# Calculated longitudinal speed of sound and Young's modulus of crystals of space group C222

We calculated the longitudinal speed of sound and Young's modulus of 9 crystals of space group C222 with PET-MAD-S 1.6, using UPET 0.3.1, and list them in the following table.

```
crystal    longitudinal speed of sound (km/s)  Young's modulus (GPa)
HfTi2VSi8                                 7.3                 266.84
In8CuAg3                                  3.1                  39.02
TiNb2Si6                                  8.1                 317.03
WMo2Si6                                   7.0                 334.60
Ti8SeC2S                                  6.4                 135.33
TiV2Si6                                   8.8                 335.14
Ti2TaGe6                                  5.3                 208.83
Al3AsP2                                   6.9                 112.04
TiTa2Si6                                  6.6                 311.32
```

In8CuAg3 sits at the bottom of the longitudinal speed of sound range with 3.1 km/s, and TiV2Si6 at the top with 8.8 km/s. A higher longitudinal speed of sound mostly goes with a higher Young's modulus, though not in every case. Al3AsP2 runs against this trend: its longitudinal speed of sound is higher than that of Ti2TaGe6 (6.9 km/s against 5.3 km/s), yet its Young's modulus is lower (112.04 GPa against 208.83 GPa).